Take 15 crystals that contain sulfur. Their maximum zone-centre phonon frequency without LO shift and elastic constant C13, as listed below, were obtained from PET-OMat-S calculations in UPET. Calculations like these do not tell us whether all of these crystals can be made. Some of them exist only on paper.

| crystal | max. phonon at Γ, no LO shift (cm⁻¹) | C13 (GPa) |
|---|---|---|
| PbS (rock salt) | 42.04 | 39 |
| InAgSeS (R3m) | 210.51 | 44 |
| Pb6SeS5 (P-3m1) | 222.88 | 38 |
| Pt4GeS5 (R-3m) | 253.97 | 100 |
| Cd4HgS5 (R3m) | 280.49 | 35 |
| SrCu2S2 (I4/mmm) | 294.94 | 48 |
| ZnCd5Se3S3 (P3m1) | 296.52 | 35 |
| Ca3SeS2 (P-3m1) | 296.97 | 33 |
| ZrZnCu2S4 (I-4) | 356.22 | 66 |
| Zr3P2S3 (P-62m) | 388.08 | 29 |
| V3S2 (R32) | 412.06 | 120 |
| Sm2CuS4 (I4/mmm) | 449.36 | 54 |
| KGdIr2S6 (P4/mmm) | 509.24 | 74 |
| Ga2CS (R3m) | 598.65 | 29 |
| ZnCdC2S6 (R-3) | 864.92 | 35 |

ZnCdC2S6 has the highest maximum zone-centre phonon frequency without LO shift here, 864.92 cm⁻¹. PbS has the lowest, 42.04 cm⁻¹. Now compare the elastic constant C13 with the maximum zone-centre phonon frequency without LO shift. In this table there is no clear relation between them.